GPAW calculations at the PBEsol level supplied the bulk modulus and lattice parameter a of the 21 crystals of the CsCl type collected here.

| crystal | bulk modulus (GPa) | a (Å) |
|---|---|---|
| BaHg | 28.3 | 4.11 |
| LiPb | 36.8 | 3.51 |
| YMg | 43.5 | 3.76 |
| InTe | 46.7 | 3.77 |
| YAl | 67.5 | 3.56 |
| ScAl | 82.6 | 3.34 |
| MgNi | 98.7 | 3.01 |
| MgPd | 105.7 | 3.14 |
| PtSn | 142.5 | 3.32 |
| YIr | 144.1 | 3.38 |
| HfCo | 152.7 | 3.12 |
| MnPd | 156.6 | 3.07 |
| BeAu | 167.2 | 2.94 |
| InRh | 174.2 | 3.19 |
| TiCo | 183.0 | 2.94 |
| HfPt | 195.9 | 3.29 |
| AlRh | 209.0 | 2.98 |
| NbMo | 232.1 | 3.19 |
| ZnRe | 246.6 | 3.00 |
| FeSi | 256.7 | 2.74 |
| FeW | 275.1 | 2.98 |

Across the table, lattice parameters a run from 2.74 Å for FeSi to 4.11 Å for BaHg. Where the lattice parameter a is larger, the bulk modulus is usually lower. HfPt and MgNi do not fit the pattern. The lattice parameter a of HfPt, 3.29 Å, is larger than that of MgNi, 3.01 Å, but its bulk modulus is higher: 195.9 GPa versus 98.7 GPa.